### Calculated density, volume per atom and band gap of crystals of three elements

What follows is a table of 7 crystals of three elements together with their density, volume per atom and band gap. The values are not measured but calculated, using PBE as implemented in CP2K.

| crystal | structure | density (g/cm³) | volume per atom (Å³) | band gap (eV) |
|---|---|---|---|---|
| MoPbO3 | cubic perovskite | 8.9 | 13.156 | 0.0 |
| Co2PdSi6 | P-3m1 | 5.2 | 13.933 | 0.0 |
| VBC2 | P6_3mc | 4.0 | 9.014 | 0.0 |
| LiCuO | Cmme | 3.7 | 12.815 | 1.1 |
| AlBN2 | P-4m2 | 3.3 | 8.193 | 3.1 |
| Ti2GeO6 | C2 | 2.8 | 17.585 | 3.6 |
| YSc2F9 | P-3m1 | 2.7 | 18.115 | 6.3 |

The density and the band gap tend to run in opposite directions: where the density is higher, the band gap is mostly smaller.

PBE usually gives volumes slightly larger than measured ones, and therefore densities that are slightly too low.